### Table of densities of states near the Fermi level for crystals of space group R3m

Calculations with RPBE in VASP gave the densities of states near the Fermi level of 8 crystals of space group R3m, which are collected in the table below. The structures used here had previously been relaxed with PBE. The column of mean atomic mass followed from the formula alone and was not part of the calculated results.

```
crystal     DOS within 0.2 eV of the Fermi level (states/eV per atom)  mean atomic mass (u)
GaCuS2                                                           0.14                 49.35
Mg2Sn2As3                                                        0.31                 72.97
Ge3Sn                                                            0.07                 84.15
YSc3BN5                                                          0.01                 30.46
Li2Cd4CuAu                                                       0.29                 90.50
BeGeAs2                                                          0.05                 57.87
CrCd2FePt2                                                       0.72                120.47
Li2ZnCd4Au                                                       0.28                 90.73
```

The density of states near the Fermi level and the mean atomic mass generally rose together: a higher density of states near the Fermi level mostly went with a higher mean atomic mass. Compared with Li2ZnCd4Au, Mg2Sn2As3 had a higher density of states near the Fermi level, 0.31 states/eV per atom against 0.28 states/eV per atom, and yet a lower mean atomic mass, 72.97 u against 90.73 u, contrary to the tendency.

The calculations said nothing about whether all of these crystals could be made. Several of them had only been proposed on paper.